For 7 crystals of space group I4/m, unnamed-code calculations at the PBE level give the density, degree of spin polarisation near the Fermi level and maximum atomic spin moment shown below. PBE usually gives volumes slightly larger than measured, and so densities slightly too low.

```
crystal    density (g/cm³)  degree of spin polarisation (%)  max. spin moment of an atom (μB)
Fe4Co                 8.11                              7.9                              2.55
Fe4Ni                 8.03                             53.1                              2.60
La2AlRuO6             7.02                             92.5                              0.56
Ca2TaRuO6             6.26                             93.5                              0.58
Sr2RuSnO6             6.20                             99.8                              1.08
Sc2AlRuO6             5.02                             95.4                              0.54
Sr2MgReS6             4.38                             47.0                              0.46
```

The density is highest for Fe4Co, at 8.11 g/cm³, and lowest for Sr2MgReS6, at 4.38 g/cm³. Crystals with a larger maximum atomic spin moment mostly have a higher density as well. Compare Sr2RuSnO6 with La2AlRuO6. With 1.08 μB, Sr2RuSnO6 has the larger maximum atomic spin moment (against 0.56 μB), yet its density of 6.20 g/cm³ is lower than the 7.02 g/cm³ of La2AlRuO6.